The table covers 13 films that contain cadmium. Their electron affinity and band gap were obtained from calculations with PBEsol in GPAW. The structures used here come from an earlier relaxation with PBE.

| crystal | crystal structure | film | electron affinity (eV) | band gap (eV) |
|---|---|---|---|---|
| CdF2(111) | fluorite | 15.8 Å | 5.4 | 2.87 |
| CdO(110) | zinc blende | 7.3 Å | 5.1 | 0.67 |
| ZnCdO2(11-20) | P3m1 | 6.9 Å | 5.0 | 0.90 |
| CdSiAs2(110) | I-42d | 6.3 Å | 4.7 | 0.45 |
| Cd2HgSeS2(11-20) | P3m1 | 8.5 Å | 4.6 | 1.16 |
| ZnCdHgSe3(11-20) | P3m1 | 6.4 Å | 4.4 | 1.25 |
| Cd3TeSeS(010) | Imm2 | 6.6 Å | 4.2 | 1.18 |
| ZnCdSeS(11-20) | P3m1 | 8.2 Å | 4.2 | 1.74 |
| Cd4Te3Se(010) | Cm | 11.5 Å | 4.2 | 1.30 |
| ZnCdHgTe3(010) | – | 9 Å, Te at the surface | 4.0 | 1.09 |
| MnCdS2(100) | Pmn2_1 | 4.1 Å | 4.0 | 1.08 |
| BaCd2Sb2(10-11) | P-3m1 | 11.2 Å | 3.4 | 0.44 |
| Zn2CdTe3(11-20) | P3m1 | 4.5 Å | 3.1 | 2.35 |

CdF2(111) marks the upper end of the electron affinity range with 5.4 eV, and Zn2CdTe3(11-20) the lower end with 3.1 eV. The electron affinity does not follow the band gap in any clear way. Crystals that contain tellurium, 4 in total, average 3.9 eV in electron affinity. The remaining crystals average 4.5 eV.